### The energy above the bulk and work function of single layers from calculations

We use CP2K 2026.2 with LDA to calculate the energy above the bulk and work function of 8 single layers. The table shows the results.

```
crystal	energy above the bulk (J/m²)	work function (eV)
YCI	0.133	4.65
MoTe2	0.257	4.70
TiIN	0.151	5.50
LaBr2	0.150	4.49
GeSeS	0.229	5.78
MoSnS4	0.433	6.05
FeS	0.275	4.76
VSnS4	0.364	6.06
```

The highest energy above the bulk we find is that of MoSnS4, 0.433 J/m², and the lowest energy above the bulk is that of YCI, 0.133 J/m². Most crystals follow one pattern here: the higher the energy above the bulk, the larger the work function. MoTe2 does not follow this trend. Its energy above the bulk is higher than that of TiIN (0.257 J/m² against 0.151 J/m²), but its work function is smaller (4.70 eV against 5.50 eV). The same happens with FeS and GeSeS. FeS has the higher energy above the bulk, at 0.275 J/m² compared with 0.229 J/m² for GeSeS, but its work function is smaller, at 4.76 eV against 5.78 eV. If we split the table, the 4 crystals that contain sulfur reach a mean energy above the bulk of 0.325 J/m², and the rest reach 0.173 J/m².